For 12 crystals that contain silicon we calculated the effective hole mass and effective electron mass with LDA, using VASP, and collected the results in the table below. The crystal structures were relaxed beforehand with a different method, PBEsol. No calculation went into the mean atomic mass. It is derived from the formula of each crystal.

| crystal | structure | hole mass (mₑ) | electron mass (mₑ) | mean atomic mass (u) |
|---|---|---|---|---|
| SiGeAs2O | Cc | 0.5 | 0.342 | 53.31 |
| SiSnC2 | P6_3mc | 0.5 | 0.360 | 42.70 |
| LuYSi2O7 | C2 | 2.5 | 0.493 | 39.28 |
| ZrHfSi2O8 | Amm2 | 1.4 | 0.402 | 37.82 |
| Si3Ge2SnN8 | C2/m | 0.6 | 0.340 | 32.88 |
| SiGe3O8 | C2/m | 1.3 | 0.298 | 31.16 |
| SiGeO4 | C2 | 4.5 | 0.617 | 27.45 |
| TiSiC2 | P3m1 | 1.2 | 0.450 | 24.99 |
| MgZnSi2O6 | I222 | 2.6 | 0.486 | 24.18 |
| Si3GeO8 | C2 | 2.4 | 0.584 | 23.74 |
| Si3N4 | P31c | 1.4 | 0.694 | 20.04 |
| SiO2 | P4_32_12 | 1.9 | 0.528 | 20.03 |

The largest effective electron mass here is that of Si3N4, 0.694 mₑ, and the smallest is that of SiGe3O8, 0.298 mₑ. As a rule, the effective hole mass is larger where the effective electron mass is larger. This is a tendency, not a strict law. Si3N4 and MgZnSi2O6 go against this tendency. Si3N4 has the larger effective electron mass of the two (0.694 mₑ against 0.486 mₑ), yet its effective hole mass (1.4 mₑ) is smaller than that of MgZnSi2O6 (2.6 mₑ).